This table holds calculated density of states near the Fermi level and change in volume per atom for 7 bismuth-doped crystals. The method was r2SCAN+rVV10, run in VASP.

| crystal | crystal structure | defect | DOS within 0.4 eV of the Fermi level (states/eV per atom) | change in volume (%) |
|---|---|---|---|---|
| Hf3WSe8 | Pmm2 | Bi-doped, cell of 24 atoms | 0.45 | 0.56 |
| ZrPdWS6 | Cm | Bi-doped, cell of 27 atoms | 0.22 | 1.53 |
| PdSe2 | Pa-3 | Bi-doped, cell of 24 atoms | 0.52 | 1.63 |
| WC | WC type | Bi-doped, cell of 36 atoms | 0.18 | 2.28 |
| TaWMo2Se8 | P-6m2 | Bi-doped, cell of 36 atoms | 0.28 | 3.34 |
| NbW3Se8 | Pmm2 | Bi-doped, cell of 24 atoms | 0.40 | 5.01 |
| VS2 | P6_3mc | Bi-doped, cell of 24 atoms | 0.48 | 10.05 |

No clear trend links the change in volume per atom to the density of states near the Fermi level in these crystals. Averaged over the 4 crystals that contain selenium, the density of states near the Fermi level is 0.41 states/eV per atom. Averaged over the others, it is 0.29 states/eV per atom.